## Table of lattice parameter b and lattice parameter a for crystals of space group Pmmm that contain selenium

The table lists 9 crystals of space group Pmmm that contain selenium with their lattice parameter b and lattice parameter a. All values were calculated with PET-OMat-S in UPET 0.3.1.

| crystal | b (Å) | a (Å) |
|---|---|---|
| Ge2Sn2TeSe3 | 5.94 | 4.232 |
| Mg3PtTe2Se2 | 5.65 | 4.064 |
| Ge4TeSe2S | 5.73 | 4.020 |
| Sc2ZrAs2Se2 | 5.44 | 5.407 |
| Cd2Sn2TeSe3 | 5.94 | 4.260 |
| Zn2Sn2TeSe3 | 5.70 | 4.153 |
| Mg3SnTe2Se2 | 6.01 | 4.130 |
| Sn2Pb2TeSe2S | 6.21 | 4.355 |
| Pb2TeSe | 6.41 | 4.508 |

Here the lattice parameter b does not follow the lattice parameter a in any clear way. Among these crystals, the lattice parameter b of Pb2TeSe is largest, namely 6.41 Å. That of Sc2ZrAs2Se2 is smallest, namely 5.44 Å.